For 11 point defects in crystals that contain germanium the table gives change in volume per atom, density of states near the Fermi level and distance to the site's neighbours, each value calculated at the rev-vdW-DF2 level with VASP.

```
crystal     crystal structure                                         defect  change in volume (%)  DOS within 0.4 eV of the Fermi level (states/eV per atom)  mean distance to neighbours (Å)
LaRhGe3                  I4mm                                       16.7% Sb                 4.874                                                      0.346                             2.55
Si2GeSn                  P3m1                                         25% Ga                 1.368                                                      0.222                             2.50
Si2GeSnC2                P3m1                                         25% Ga                -0.475                                                      0.129                             2.30
GeSe2               CdI2 type                                        12.5% P                 1.716                                                      0.279                             2.48
GeSn3C2                  P3m1                                        8.33% B                 0.297                                                      0.142                             2.29
GeSnPbC                   R3m                                         25% Ga                -0.469                                                      0.245                             2.64
Si3Ge5Sn3C               P3m1                                       6.67% Al                 0.357                                                      0.103                             2.50
InGe2SbTe5               P3m1                                         20% Bi                -0.157                                                      0.420                             2.81
GaGe2BiTe5               P3m1                                         20% Br                 2.188                                                      0.305                             3.26
GeSnSe4                 P-3m1                     Ga-doped, cell of 24 atoms                -3.812                                                      0.468                             2.63
GeSn                     Fmmm  10% Zn, +3% biaxial strain in the (001) plane                -1.533                                                      0.445                             2.81
```

There is a tendency here: where the density of states near the Fermi level is higher, the distance to the site's neighbours is usually larger too. Compare Ga-doped GeSnSe4 with GaGe2BiTe5 with 20% Br. The density of states near the Fermi level is higher for Ga-doped GeSnSe4 (0.468 states/eV per atom against 0.305 states/eV per atom), but the distance to the site's neighbours of Ga-doped GeSnSe4 is smaller (2.63 Å against 3.26 Å). Likewise, if you compare LaRhGe3 with 16.7% Sb with GeSnPbC with 25% Ga, you find that the density of states near the Fermi level of LaRhGe3 with 16.7% Sb is higher, at 0.346 states/eV per atom versus 0.245 states/eV per atom, but the distance to the site's neighbours of LaRhGe3 with 16.7% Sb (2.55 Å) is smaller than that of GeSnPbC with 25% Ga (2.64 Å). Ga-doped GeSnSe4 comes out with the highest density of states near the Fermi level in the table, 0.468 states/eV per atom, while Si3Ge5Sn3C with 6.67% Al has the lowest, 0.103 states/eV per atom.